### A table of Fermi velocity, mean nearest-neighbour distance and lattice parameter c for crystals of space group I4/mmm

What this table holds is the Fermi velocity, mean nearest-neighbour distance and lattice parameter c of 7 crystals of space group I4/mmm. None of it is measured: every value comes from PBE+SOC calculations run in VASP.

| crystal | mean Fermi velocity (×10⁵ m/s) | mean nearest-neighbour distance (Å) | c (Å) |
|---|---|---|---|
| NbW2 | 7.67 | 2.76 | 9.7034 |
| TaW2 | 7.18 | 2.76 | 9.7005 |
| W2Mo | 7.03 | 2.74 | 9.5141 |
| TiGa3 | 5.38 | 2.69 | 8.8171 |
| TiAl3 | 4.55 | 2.72 | 8.6155 |
| TiRu3 | 3.28 | 2.70 | 7.8179 |
| TiIr3 | 3.46 | 2.74 | 7.7874 |

Looking across the table, a larger mean nearest-neighbour distance tends to come with a higher Fermi velocity. An exception is TiIr3: its mean nearest-neighbour distance is larger than that of TiGa3 (2.74 Å against 2.69 Å), yet its Fermi velocity is lower (3.46 ×10⁵ m/s against 5.38 ×10⁵ m/s).